# Computed values of lattice parameter b and lattice parameter c for crystals of space group F222 that contain germanium

Listed here are the lattice parameter b and lattice parameter c of 9 crystals of space group F222 that contain germanium, each value calculated with SevenNet-0 in SevenNet 0.13.0.

```
crystal	b (Å)	c (Å)
TiNbGe4	8.6189	9.0882
ScVGe4	8.5816	9.1461
TiMoSi2Ge2	8.5040	8.6988
TiVGe4	8.4653	8.8372
TiSiGe	8.3673	8.8094
TiWSi2Ge2	8.3539	8.7914
HfNiSi2Ge2	8.3118	9.2319
TiNiSi2Ge2	7.9837	8.9713
VNiSi2Ge2	7.8898	8.8673
```

No crystal here has a lattice parameter c above that of HfNiSi2Ge2 (9.2319 Å) or below that of TiMoSi2Ge2 (8.6988 Å). I see no clear relation between the lattice parameter c and the lattice parameter b in this table.